# Overview of band gaps for crystals of space group P6_3/mmc that contain oxygen

For 9 crystals of space group P6_3/mmc that contain oxygen we calculated the band gaps with LDA in Quantum ESPRESSO, and the results are in the table below. We relaxed the structures with r2SCAN first and then ran the calculations on them. Unlike the other columns, the mean atomic mass needs no calculation beyond the formula.

| crystal | band gap (eV) | mean atomic mass (u) |
|---|---|---|
| AlCuO2 | 2.00 | 30.6 |
| ScZn4AlO7 | 1.87 | 34.3 |
| ScAlCd4O7 | 0.32 | 48.7 |
| BaPdO3 | 1.35 | 58.3 |
| ScInCd2O5 | 0.83 | 51.6 |
| SnO2 | 1.52 | 50.2 |
| CuScO2 | 2.30 | 35.1 |
| AlInCd2O5 | 0.21 | 49.6 |
| SiO2 | 5.32 | 20.0 |

On the whole, the mean atomic mass and the band gap move in opposite directions: a higher mean atomic mass tends to come with a smaller band gap. BaPdO3 and AlInCd2O5 go the other way. Although the mean atomic mass of BaPdO3 (58.3 u) is higher than that of AlInCd2O5 (49.6 u), the band gap of BaPdO3 (1.35 eV) is larger than that of AlInCd2O5 (0.21 eV). SiO2 comes out with the largest band gap, at 5.32 eV, while AlInCd2O5 has the smallest band gap, at 0.21 eV. The 3 crystals that contain cadmium have a mean band gap of 0.45 eV, the others one of 2.39 eV.